The mean nearest-neighbour distance, shear modulus and bulk modulus of crystals of space group Imm2 as calculated

Calculations with MACE-MPA-0 in MACE supply the mean nearest-neighbour distance, shear modulus and bulk modulus of 16 crystals of space group Imm2, and the table collects the results.

| crystal | mean nearest-neighbour distance (Å) | shear modulus (GPa) | bulk modulus (GPa) |
|---|---|---|---|
| GeSn2Pb3 | 2.8140 | 7.90 | 28.00 |
| Mg2Zn2CdSe5 | 2.5578 | 18.99 | 47.87 |
| In3SbPN | 2.4547 | 20.05 | 66.05 |
| Al2Ga2InSb5 | 2.7045 | 23.72 | 48.68 |
| Hf2SeS3 | 2.5714 | 24.24 | 37.26 |
| AlGa6Sb7 | 2.6838 | 25.47 | 49.76 |
| AlGa2Sb3 | 2.6817 | 25.70 | 50.84 |
| GaIn2AsP2 | 2.4755 | 29.40 | 66.58 |
| SrZrGa2Ag2 | 2.7654 | 33.36 | 64.26 |
| Si9C | 2.1969 | 43.58 | 75.64 |
| Al5CoPd3 | 2.5069 | 47.10 | 132.07 |
| Fe3CoNi3 | 2.4925 | 68.19 | 169.89 |
| Fe2CoNi2 | 2.4889 | 75.73 | 173.90 |
| Zr4Hf2TiNbO16 | 2.0531 | 90.55 | 200.16 |
| ZrHfTiSiO8 | 1.8877 | 94.66 | 196.45 |
| TaNb3P4 | 2.5122 | 112.91 | 193.97 |

Crystals with a larger mean nearest-neighbour distance tend to have a lower bulk modulus, although this is a tendency rather than a strict rule. A counterexample is provided by TaNb3P4, whose mean nearest-neighbour distance of 2.5122 Å is larger than the 2.4547 Å of In3SbPN, while its bulk modulus (193.97 GPa) is nevertheless higher than the 66.05 GPa of In3SbPN. A further exception is SrZrGa2Ag2: its mean nearest-neighbour distance of 2.7654 Å is larger than the 2.5578 Å of Mg2Zn2CdSe5, yet its bulk modulus, 64.26 GPa, is higher than that of Mg2Zn2CdSe5, 47.87 GPa. A close similarity in mean nearest-neighbour distance does not guarantee one in bulk modulus. In3SbPN (2.4547 Å) and Fe2CoNi2 (2.4889 Å) are a case in point, with a bulk modulus of 66.05 GPa and 173.90 GPa.

These calculations cannot tell us whether each of the crystals can be made, and some of them have so far existed only on paper.